Below are the electron affinity and band gap of 8 sheets that contain tellurium. Each value was computed with PBE+D3 in CP2K. The structures were not relaxed with the method used here but were obtained earlier with PBE+D3(BJ).

```
crystal                          form  electron affinity (eV)  band gap (eV)
Ga2TeSe                      2 layers                     3.9           1.00
InTe          turned 180°, Te over Te                     4.0           1.23
GaTe                         3 layers                     4.2           0.49
BiSb3Te6                 single layer                     4.2           0.82
Bi2Te3                       2 layers                     4.3           0.57
Bi4Te5Se                 single layer                     4.3           0.93
Bi2Sb4Te3Se6             single layer                     4.6           0.79
In2Sb2Te3Se3                 2 layers                     5.0           0.37
```

The band gap ranges from 0.37 eV for In2Sb2Te3Se3 to 1.23 eV for InTe. As a rule, a larger electron affinity goes with a smaller band gap, though not in every case. Bi4Te5Se and GaTe run against this tendency. Although the electron affinity of Bi4Te5Se is larger, 4.3 eV as against 4.2 eV, its band gap (0.93 eV) is larger than that of GaTe (0.49 eV).